## Computed change in volume per atom, distance to the site's neighbours and substitution energy for zinc-doped crystals

With PET-MAD-S 1.6 in UPET 0.3.1, the change in volume per atom, distance to the site's neighbours and substitution energy were calculated for 10 zinc-doped crystals, and the table collects the results.

\begin{tabular}{lrrrrr}
\hline
crystal & crystal structure & defect & change in volume (\%) & mean distance to neighbours (Å) & substitution energy (eV) \\
\hline
GaInTe2 & R-3m & Zn-doped, cell of 28 atoms & -0.740 & 2.92 & -0.16 \\
AlAg & P2/m & Zn-doped, cell of 32 atoms & -0.619 & 2.85 & -0.02 \\
GaInSb2 & Cm & Zn-doped, cell of 32 atoms & -0.420 & 2.87 & 0.13 \\
Ga4InSb5 & R3m & Zn-doped, cell of 30 atoms & -0.426 & 2.63 & 0.23 \\
Al2Ga3As2P3 & R3m & Zn-doped, cell of 30 atoms & -0.185 & 2.40 & 0.62 \\
Al10WMo & P312 & Zn-doped, cell of 36 atoms & -0.071 & 2.77 & 0.64 \\
Nb6SnPb & Pm-3 & Zn-doped, cell of 32 atoms & -0.943 & 2.90 & 0.95 \\
Ti3Au & Pm-3n & Zn-doped, cell of 32 atoms & -0.421 & 2.83 & 1.08 \\
AlCo & CsCl type & Zn-doped, cell of 32 atoms & 0.031 & 2.46 & 1.23 \\
Pt2MoSi3 & Pmc2\_1 & Zn-doped, cell of 24 atoms & -0.089 & 2.54 & 1.83 \\
\hline
\end{tabular}

No crystal in the table exceeds the change in volume per atom of Zn-doped AlCo (0.031 %), and none falls below that of Zn-doped Nb6SnPb (−0.943 %). As a tendency, crystals whose change in volume per atom is larger have a smaller distance to the site's neighbours.

An exception is Zn-doped GaInSb2: its change in volume per atom is larger than that of Zn-doped Ga4InSb5 (−0.420 % against −0.426 %), yet its distance to the site's neighbours is larger (2.87 Å against 2.63 Å). The mean change in volume per atom is −0.211 % for the 4 crystals that contain aluminium and −0.506 % for all others.

Energies are for neutral defects whose atoms are exchanged with the pure elements.